For 15 crystals of space group Immm that contain oxygen we calculated the volume per atom and density with SevenNet-l3i5+D3(BJ), using SevenNet 0.13.0, and collected the results in the table below. The mean atomic mass is included for reference. It follows from the formula and involves no calculation of the crystal.

| crystal | mean atomic mass (u) | volume per atom (Å³) | density (g/cm³) |
|---|---|---|---|
| HfSn3O8 | 55.2 | 12.47 | 7.4 |
| ZrGe2O6 | 36.9 | 10.16 | 6.0 |
| ZrHf2O6 | 60.5 | 10.90 | 9.2 |
| TiSi3O8 | 21.7 | 8.46 | 4.3 |
| ZrTi2O6 | 31.4 | 9.89 | 5.3 |
| GeSn3O8 | 46.4 | 11.71 | 6.6 |
| Ti2GeSnO8 | 34.6 | 10.76 | 5.3 |
| Si3SnO8 | 27.6 | 8.92 | 5.1 |
| HfTi3O8 | 37.5 | 11.02 | 5.7 |
| TiGe3O8 | 32.8 | 9.82 | 5.5 |
| TiSn3O8 | 44.3 | 11.95 | 6.2 |
| Hf2GeSnO8 | 56.4 | 11.78 | 7.9 |
| ZrSiGe2O8 | 32.7 | 10.04 | 5.4 |
| Mg4CdO5 | 29.0 | 10.24 | 4.7 |
| CaMg4O5 | 21.7 | 10.26 | 3.5 |

The density ranges from 3.5 g/cm³ for CaMg4O5 to 9.2 g/cm³ for ZrHf2O6. As a rule, the density is higher where the mean atomic mass is higher. This is a tendency, not a strict law. Compare Ti2GeSnO8 with ZrSiGe2O8. Although Ti2GeSnO8 has the higher mean atomic mass (34.6 u, against 32.7 u), its density of 5.3 g/cm³ is lower than the 5.4 g/cm³ of ZrSiGe2O8.

Calculations of this kind do not tell us whether all of these crystals can actually be made. Some of them exist only on paper.